Defect formation energy, maximum gap near the Fermi level, maximum shift of a host atom and outward shift of the neighbours of point defects in crystals that contain carbon

For 6 point defects in crystals that contain carbon, the table gives the defect formation energy, maximum gap near the Fermi level, maximum shift of a host atom and outward shift of the neighbours as obtained from PBEsol calculations carried out with Quantum ESPRESSO.

```
crystal	crystal structure	defect	defect formation energy (eV)	max. gap near the Fermi level (eV)	max. shift of a host atom (Å)	mean outward shift of neighbours (Å)
SiSnC2	P-4m2	Sn vacancy, cell of 31 atoms	5.31	0.94	0.21	0.02
Cs2LiIrC6N6	Fm-3m	Cs vacancy, cell of 31 atoms	5.27	5.47	0.10	0.03
Si5SnC6	P31m	C vacancy (site 2 of 3), cell of 35 atoms	4.63	1.25	0.02	0.01
SiC	wurtzite	C-on-Si antisite, cell of 36 atoms	3.04	2.12	0.22	-0.21
In2CS	R3m	S-on-C antisite, cell of 28 atoms	-2.60	0.44	0.26	0.17
Si2CO6	C2	Si-on-C antisite, cell of 36 atoms	-5.12	6.09	0.23	0.22
```

The maximum shift of a host atom and the defect formation energy run roughly against each other: a larger maximum shift of a host atom usually comes with a lower defect formation energy. The trend does not hold for the Sn vacancy in SiSnC2 and the C vacancy in Si5SnC6. With 0.21 Å, the Sn vacancy in SiSnC2 has the larger maximum shift of a host atom (against 0.02 Å for the C vacancy in Si5SnC6), but its defect formation energy is higher: 5.31 eV against 4.63 eV. The highest defect formation energy in the table belongs to the Sn vacancy in SiSnC2 (5.31 eV), the lowest to the Si-on-C antisite in Si2CO6 (-5.12 eV).